# Maximum zone-centre phonon frequency without LO shift, minimum optical phonon frequency, density and volume per atom of crystals of space group Fm-3m

The values in the following table are the maximum zone-centre phonon frequency without LO shift, minimum optical phonon frequency, density and volume per atom of 12 crystals of space group Fm-3m. I obtained them from MACE-MPA-0 calculations carried out in MACE 0.3.16.

| crystal | max. phonon at Γ, no LO shift (cm⁻¹) | min. optical phonon at Γ (cm⁻¹) | density (g/cm³) | volume per atom (Å³) |
|---|---|---|---|---|
| TaNbCo6 | 261 | 78 | 10.7 | 12.179 |
| TiSiPb2O6 | 726 | 51 | 8.4 | 11.557 |
| NaLaTa2O6 | 785 | -127 | 7.9 | 13.020 |
| SrTi2PbO6 | 779 | -151 | 6.5 | 12.424 |
| BaSrTi2O6 | 759 | -180 | 5.4 | 12.699 |
| Ba2CdOsC6 | 699 | -214 | 6.4 | 16.809 |
| SrCaSn2O6 | 799 | -215 | 5.6 | 13.668 |
| KPb2IO6 | 717 | -228 | 7.0 | 16.032 |
| TaAlGe2O6 | 863 | -234 | 6.4 | 11.611 |
| HfTiGe2O6 | 850 | -247 | 6.1 | 12.771 |
| TaMn2AlO6 | 882 | -282 | 6.0 | 11.432 |
| TaZn2AlO6 | 912 | -316 | 6.4 | 11.197 |

I find the highest minimum optical phonon frequency for TaNbCo6 and the lowest for TaZn2AlO6, at 78 cm⁻¹ and -316 cm⁻¹ respectively. On the whole, the minimum optical phonon frequency is lower where the maximum zone-centre phonon frequency without LO shift is higher. The minimum optical phonon frequency of NaLaTa2O6 is higher than that of KPb2IO6 (-127 cm⁻¹ against -228 cm⁻¹), even though NaLaTa2O6 has the higher maximum zone-centre phonon frequency without LO shift (785 cm⁻¹ against 717 cm⁻¹). Taking only the 3 crystals that contain aluminium, I get a mean minimum optical phonon frequency of -277 cm⁻¹. For the rest the mean is -137 cm⁻¹. With maximum zone-centre phonon frequencies without LO shift of 726 cm⁻¹ and 717 cm⁻¹, TiSiPb2O6 and KPb2IO6 are almost alike in this respect. Their minimum optical phonon frequencies, 51 cm⁻¹ and -228 cm⁻¹, are not. A negative entry in the phonon table is not a true negative frequency but an imaginary one, and it tells me that the structure cannot be stable in this form. Whether all of these crystals can actually be made is not something such calculations reveal, and some exist only on paper.